Using GPAW, the formation energy, density, density of states near the Fermi level and volume per atom of the 8 crystals that contain sulfur collected in this table were computed with PBE+D3(BJ).

| crystal | structure | formation energy (eV/atom) | density (g/cm³) | DOS within 0.2 eV of the Fermi level (states/eV per atom) | volume per atom (Å³) |
|---|---|---|---|---|---|
| HfWSe2S2 | P-6m2 | -0.9193 | 7.9 | 0.183 | 20.47 |
| NbWMoS6 | Cm | -1.0583 | 6.0 | 0.336 | 17.47 |
| HfTeS | R3m | -1.0888 | 7.4 | 0.337 | 25.38 |
| MoS2 | R-3m | -0.7594 | 5.3 | 0.338 | 16.83 |
| AgGaS2 | P-6m2 | -0.1499 | 4.4 | 0.372 | 22.91 |
| Nb2AsPS6 | Cm | -0.5944 | 4.1 | 0.401 | 19.59 |
| TiVS4 | P-3m1 | -1.1888 | 3.7 | 0.402 | 17.00 |
| GaIn2SeS3 | P3m1 | -0.5525 | 4.6 | 0.425 | 24.64 |

In most cases, a higher density of states near the Fermi level goes together with a lower density. An exception is GaIn2SeS3: its density of states near the Fermi level (0.425 states/eV per atom) is higher than that of Nb2AsPS6 (0.401 states/eV per atom), yet its density, 4.6 g/cm³, is higher than that of Nb2AsPS6 (4.1 g/cm³). For HfTeS and MoS2, the density of states near the Fermi level is nearly identical (0.337 states/eV per atom and 0.338 states/eV per atom), whereas the density differs markedly (7.4 g/cm³ and 5.3 g/cm³).